Calculations with PET-OMat-S+D3(BJ) in UPET provided the distance to the site's neighbours and change in volume per atom of the 12 point defects in crystals that contain cadmium listed here.

\begin{tabular}{lrrrr}
\hline
crystal & crystal structure & defect & mean distance to neighbours (Å) & change in volume (\%) \\
\hline
Zn2Cd2HgS5 & R3m & 6.67\% Bi & 2.662 & 3.45 \\
CdSe & wurtzite & 5.56\% Be & 2.284 & -2.91 \\
ZnCdTe2 & R3m & Al-doped, −3\% biaxial strain in the (0001) plane, cell of 28 atoms & 2.625 & 0.76 \\
MgZn2CdS4 & P3m1 & 6.25\% P & 2.406 & 0.26 \\
MgCdI2Br2 & Pmm2 & Se-doped, cell of 24 atoms & 2.575 & -2.21 \\
In2CdO4 & spinel & 25\% Ga & 2.061 & -4.62 \\
ZnCd3S4 & P3m1 & 25\% P, −2.4\% biaxial strain in the (0001) plane & 2.482 & 1.38 \\
CdHgS2 & P3m1 & 25\% Br & 2.926 & 11.39 \\
ZnCd3Te2Se2 & P3m1 & Cu-doped, cell of 32 atoms & 2.518 & -0.96 \\
ZnCdH4O4 & P2/m & Al-doped, cell of 40 atoms & 1.942 & -2.07 \\
CdS & P6\_3mc & 12.5\% B & 2.429 & -3.04 \\
Cd2TeSe & Cm & 11.1\% Sb & 2.734 & 1.15 \\
\hline
\end{tabular}

The largest distance to the site's neighbours belongs to CdHgS2 with 25% Br (2.926 Å). The smallest belongs to Al-doped ZnCdH4O4 (1.942 Å). Crystals with a larger distance to the site's neighbours mostly have a larger change in volume per atom as well. The tendency fails for Se-doped MgCdI2Br2 and MgZn2CdS4 with 6.25% P. Although Se-doped MgCdI2Br2 has the larger distance to the site's neighbours, 2.575 Å against 2.406 Å, its change in volume per atom of -2.21 % is smaller than the 0.26 % of MgZn2CdS4 with 6.25% P.